Distance to the site's neighbours and change in volume per atom of palladium-doped crystals: calculated values

For 13 palladium-doped crystals, I calculated the distance to the site's neighbours and change in volume per atom with PET-OMat-S in UPET 0.3.1. The results are in the table below.

```
crystal    crystal structure                      defect  mean distance to neighbours (Å)  change in volume (%)
Co3W                P6_3/mmc  Pd-doped, cell of 24 atoms                             2.59                  1.98
CaNi4O8                 R-3m  Pd-doped, cell of 26 atoms                             2.00                  1.90
LiAgO                  P-42m  Pd-doped, cell of 24 atoms                             2.02                  1.40
HfTiO4                P2_1/m  Pd-doped, cell of 24 atoms                             1.98                  0.85
AlCu                    R-3m  Pd-doped, cell of 32 atoms                             2.72                  0.62
TaNbRu6               P4/mmm  Pd-doped, cell of 32 atoms                             2.78                  0.18
Al3Pt2                 P-3m1  Pd-doped, cell of 30 atoms                             2.72                  0.00
RbKPt4Se6                R3m  Pd-doped, cell of 24 atoms                             2.55                 -0.05
Ni3Pt             Cu3Au type  Pd-doped, cell of 32 atoms                             2.58                 -0.11
MgAu               CsCl type  Pd-doped, cell of 32 atoms                             2.83                 -0.74
CdTe             zinc blende  Pd-doped, cell of 32 atoms                             2.67                 -1.60
Au2P3                   C2/m  Pd-doped, cell of 30 atoms                             2.35                 -1.62
Zr3HfO8                 Immm  Pd-doped, cell of 24 atoms                             2.06                 -1.72
```

The distance to the site's neighbours does not follow the change in volume per atom in any clear way here. The distance to the site's neighbours ranges from 1.98 Å for Pd-doped HfTiO4 to 2.83 Å for Pd-doped MgAu.